Mean nearest-neighbour distance, minimum direct gap and formation energy calculated for crystals that contain aluminium

Listed below are the mean nearest-neighbour distance, minimum direct gap and formation energy of 12 crystals that contain aluminium. The values were calculated with VASP at the PBE level. Mean atomic masses were obtained from the formulae rather than from the calculations.

```
crystal                    mean nearest-neighbour distance (Å)  mean atomic mass (u)  minimum direct gap (eV)  formation energy (eV/atom)
Cs2LiAlI6 (P4/mmm)                                       3.054                 106.1                    0.573                      -1.168
AlCuTe2 (I-42d)                                          2.619                  86.4                    1.013                      -0.344
Al8Sb3As3P2 (P3m1)                                       2.500                  54.2                    0.153                      -0.340
Al3GaAs3P (Cm)                                           2.435                  50.8                    1.393                      -0.477
Al5P4N (Imm2)                                            2.198                  27.3                    0.613                      -0.654
Sc2Al3InN6 (Amm2)                                        2.059                  30.8                    0.913                      -1.028
AlSbO3 (cubic perovskite)                                2.033                  39.3                    1.151                      -1.863
YAlO3 (Pnma)                                             1.989                  32.8                    5.678                      -3.338
SrZrAl2O6 (Imm2)                                         1.974                  32.9                    3.535                      -3.043
LuYAl2O6 (R32)                                           1.964                  41.4                    5.265                      -3.310
LuSc3Al2Ga2O12 (R3)                                      1.960                  34.8                    4.410                      -2.951
AlInO3 (I4/mcm)                                          1.957                  38.0                    0.755                      -2.102
```

A larger minimum direct gap is generally accompanied by a lower formation energy, although the trend is not strict. An exception is provided by AlCuTe2 and Cs2LiAlI6: AlCuTe2 has the larger minimum direct gap (1.013 eV against 0.573 eV), yet its formation energy is higher (-0.344 eV/atom against -1.168 eV/atom). Al3GaAs3P and AlInO3 do not follow the tendency either. With 1.393 eV against 0.755 eV, the minimum direct gap of Al3GaAs3P is larger, but its formation energy is higher (-0.477 eV/atom against -2.102 eV/atom). When the crystals are divided according to whether they contain oxygen, mean minimum direct gaps of 3.466 eV (for the 6 that do) and 0.776 eV (for the others) are obtained.

The synthesisability of these crystals is not addressed by calculations of this type, and a number of them are purely hypothetical.